**Calculated electron affinity, ionisation energy and band gap of films with (11-20) faces**

Listed below are the electron affinity, ionisation energy and band gap of 15 films with (11-20) faces. All values are calculated, with r2SCAN+D3(BJ) as the method and GPAW 26.7.0 as the program. The structures used here were relaxed beforehand with PBEsol.

```
crystal          crystal structure             film  electron affinity (eV)  ionisation energy (eV)  band gap (eV)
GaAlP2(11-20)                  R3m            7.7 Å                     4.3                   5.863           1.61
AlCuTe2(11-20)                P3m1            4.2 Å                     3.3                   5.313           1.97
Ga3As2P(11-20)                P3m1            3.9 Å                     3.6                   5.599           1.97
CdHg2Te3(11-20)               P3m1            6.9 Å                     3.9                   5.188           1.31
SrSi2(11-20)                  R-3m            5.8 Å                     1.9                   2.086           0.19
BeSiP2(11-20)                  R3m            7.2 Å                     5.0                   5.706           0.69
In2AsP(11-20)                 P3m1            8.4 Å                     3.8                   5.472           1.66
AlInP2(11-20)                  R3m            8.0 Å                     4.1                   5.790           1.73
CsBrF6(11-20)                  R-3            4.0 Å                     4.4                   8.298           3.93
AlP(11-20)                wurtzite            5.8 Å                     4.4                   6.019           1.59
AlGa2As3(11-20)               P3m1            4.0 Å                     3.6                   5.623           1.98
NaBiSe2(11-20)                 R3m            9.8 Å                     3.7                   5.403           1.66
Si2Sn(11-20)                  P3m1  6.2 Å, H-capped                     3.2                   4.913           1.69
ZnHgSeS(11-20)                P3m1            8.0 Å                     4.2                   5.883           1.68
Al3AsP2(11-20)                P3m1            9.8 Å                     4.6                   5.834           1.19
```

The table shows a tendency for ionisation energy and electron affinity to increase together, though not without exceptions. ZnHgSeS(11-20) and BeSiP2(11-20) form an exception: the higher ionisation energy belongs to ZnHgSeS(11-20) (5.883 eV, compared with 5.706 eV), whereas its electron affinity (4.2 eV) is smaller than that of BeSiP2(11-20) (5.0 eV). The values of ionisation energy are bounded by those of CsBrF6(11-20) and SrSi2(11-20), at 8.298 eV and 2.086 eV respectively.